The table lists mean nearest-neighbour distance, surface energy and band gap for 7 films that contain gallium. All values were calculated with PBE in GPAW.

```json
[
  {"crystal": "Li3Ga2(0001)", "crystal structure": "R-3m", "film": "18.4 Å", "mean nearest-neighbour distance (Å)": 2.658, "surface energy (J/m²)": 1.63, "band gap (eV)": 0.0},
  {"crystal": "CeAl2Ga2(100)", "crystal structure": "I4/mmm", "film": "4.2 Å", "mean nearest-neighbour distance (Å)": 2.736, "surface energy (J/m²)": 1.02, "band gap (eV)": 0.0},
  {"crystal": "NaGaSe2(101)", "crystal structure": "I4/mcm", "film": "7.4 Å", "mean nearest-neighbour distance (Å)": 2.530, "surface energy (J/m²)": 0.40, "band gap (eV)": 1.9},
  {"crystal": "ZnGa8Pt(010)", "crystal structure": "C222", "film": "11.5 Å", "mean nearest-neighbour distance (Å)": 2.570, "surface energy (J/m²)": 0.59, "band gap (eV)": 0.0},
  {"crystal": "V4GaS8(001)", "crystal structure": "F-43m", "film": "9.7 Å", "mean nearest-neighbour distance (Å)": 2.303, "surface energy (J/m²)": 0.27, "band gap (eV)": 0.0},
  {"crystal": "V2Ga5(100)", "crystal structure": "P4/mbm", "film": "9.0 Å", "mean nearest-neighbour distance (Å)": 2.598, "surface energy (J/m²)": 1.49, "band gap (eV)": 0.0},
  {"crystal": "CaGa2(11-20)", "crystal structure": "P6/mmm", "film": "4.3 Å", "mean nearest-neighbour distance (Å)": 2.762, "surface energy (J/m²)": 0.86, "band gap (eV)": 0.0}
]
```

Of all crystals listed, Li3Ga2(0001) has the highest surface energy (1.63 J/m²) and V4GaS8(001) the lowest (0.27 J/m²). Crystals with a larger mean nearest-neighbour distance mostly have a higher surface energy as well. CaGa2(11-20) and Li3Ga2(0001) go against this tendency. CaGa2(11-20) has the larger mean nearest-neighbour distance of the two (2.762 Å against 2.658 Å). Yet its surface energy is lower: 0.86 J/m² against 1.63 J/m².